For 6 point defects in crystals that contain tellurium, the table gives the maximum shift of a host atom and maximum gap near the Fermi level as calculated with PBEsol. The calculations were run in CP2K.

| crystal | crystal structure | defect | max. shift of a host atom (Å) | max. gap near the Fermi level (eV) |
|---|---|---|---|---|
| PbTe | rock salt | Li interstitial, cell of 33 atoms | 0.28 | 0.494 |
| Bi2TeSe2 | – | Te vacancy, sheet, cell of 34 atoms | 0.15 | 0.433 |
| GeTe | – | Te-on-Ge antisite, sheet, cell of 36 atoms | 0.17 | 0.342 |
| Ge3TeSeS | P3m1 | Se vacancy, cell of 23 atoms | 0.71 | 0.270 |
| Ge3PbTe4 | Cm | Ge-on-Te antisite (site 3 of 3), cell of 24 atoms | 0.32 | 0.249 |
| Ge4Te3S | Pm | Ge vacancy (next to 2 S and 2 Te), cell of 31 atoms | 0.54 | 0.213 |

Across most of the table, the crystals with a larger maximum shift of a host atom are the ones with a smaller maximum gap near the Fermi level. One exception is the Li interstitial in PbTe compared with the Te vacancy in Bi2TeSe2: its maximum shift of a host atom is larger, 0.28 Å against 0.15 Å, but its maximum gap near the Fermi level of 0.494 eV is larger than the 0.433 eV of the Te vacancy in Bi2TeSe2. The two ends of the maximum shift of a host atom column are the Se vacancy in Ge3TeSeS, whose value of 0.71 Å is the largest, and the Te vacancy in Bi2TeSe2, whose value of 0.15 Å is the smallest.